Table of density and volume per atom for crystals of space group P2_1/m

We calculated the density and volume per atom of 11 crystals of space group P2_1/m with PBE in VASP. The table collects the results. The mean atomic mass follows from the formula and is not a calculated result.

```
crystal   density (g/cm³)  volume per atom (Å³)  mean atomic mass (u)
Si                  2.868                 16.26                    28
Sn2PbO3             6.831                 19.96                    82
Ga                  6.021                 19.23                    70
MgS                 2.619                 17.87                    28
ScS                 3.590                 17.81                    39
ZrNbTe3             7.154                 26.32                   113
Ge2Sb2Se            5.548                 28.00                    94
Ge                  5.968                 20.21                    73
Ca3TiN3             2.972                 16.77                    30
Ge2Sn               6.502                 22.47                    88
Cu2Mo               9.005                 13.71                    74
```

- Where the density is higher, the mean atomic mass is mostly higher as well.
- One exception is Cu2Mo, whose density (9.005 g/cm³) is higher than that of Ge2Sb2Se (5.548 g/cm³) while its mean atomic mass (74 u) is lower than that of Ge2Sb2Se (94 u).
- Although the atoms of Ge2Sb2Se are heavier than those of Cu2Mo, they occupy more room (28.00 Å³ against 13.71 Å³ per atom), which makes Ge2Sb2Se the less dense of the two.